Calculated mean nearest-neighbour distance, Young's modulus and transverse speed of sound of crystals that contain gallium

Using the unnamed code with r2SCAN+D3(BJ), I obtained mean nearest-neighbour distance, Young's modulus and transverse speed of sound for 8 crystals that contain gallium. These are listed in the table. The results do not establish that all of these crystals can be made. Some of them are only known on paper.

| crystal | mean nearest-neighbour distance (Å) | Young's modulus (GPa) | transverse speed of sound (km/s) |
|---|---|---|---|
| Al3Ga2InAs6 (P31m) | 2.46 | 105.87 | 3.00 |
| Sr6GaN5 (P6_3/mcm) | 2.35 | 83.64 | 2.68 |
| Sc4AlGaN6 (C2/m) | 2.13 | 373.97 | 5.66 |
| Al2Ga3InN6 (C2/m) | 2.04 | 376.38 | 4.74 |
| La2AlGaO6 (C2/m) | 2.01 | 163.71 | 2.94 |
| ScGaN2 (P3m1) | 1.98 | 166.01 | 3.66 |
| ScAlGa4N6 (Cm) | 1.93 | 235.67 | 4.19 |
| AlGa2N3 (Cmc2_1) | 1.90 | 302.04 | 4.78 |

In most cases I see a higher transverse speed of sound go along with a higher Young's modulus. Al2Ga3InN6 and Sc4AlGaN6 are an exception. Al2Ga3InN6 has the higher Young's modulus (376.38 GPa against 373.97 GPa). Yet its transverse speed of sound is lower, at 4.74 km/s against 5.66 km/s. The largest value of transverse speed of sound in this set, 5.66 km/s, is that of Sc4AlGaN6. The smallest, 2.68 km/s, is that of Sr6GaN5.